**Crystals of space group P-6m2 that contain carbon, calculated formation energy and lattice parameter a**

The table below lists the formation energy and lattice parameter a of 6 crystals of space group P-6m2 that contain carbon, calculated at the rev-vdW-DF2 level with Quantum ESPRESSO 7.5. Mean atomic masses are taken from the formulae rather than from the calculations.

| crystal | formation energy (eV/atom) | mean atomic mass (u) | a (Å) |
|---|---|---|---|
| HfSiC2 | 0.37 | 57.6 | 3.5016 |
| TiSiC2 | 0.20 | 25.0 | 3.3206 |
| Si2GeC | 1.22 | 35.2 | 3.6259 |
| ZrSiC2 | 0.77 | 35.8 | 3.4693 |
| GeSn2C | 1.12 | 80.5 | 4.5418 |
| SiPb2C | 2.06 | 113.6 | 4.8284 |

SiPb2C shows the largest lattice parameter a in the table, at 4.8284 Å, whilst TiSiC2 shows the smallest, at 3.3206 Å. The data suggest that the formation energy is generally higher for crystals with a larger lattice parameter a. This does not hold for every pair. HfSiC2 has the larger lattice parameter a (3.5016 Å against 3.4693 Å for ZrSiC2), yet its formation energy is lower: 0.37 eV/atom against 0.77 eV/atom. Down one group of the periodic table, the lattice parameter a climbs step by step: TiSiC2 3.3206 Å, ZrSiC2 3.4693 Å, HfSiC2 3.5016 Å.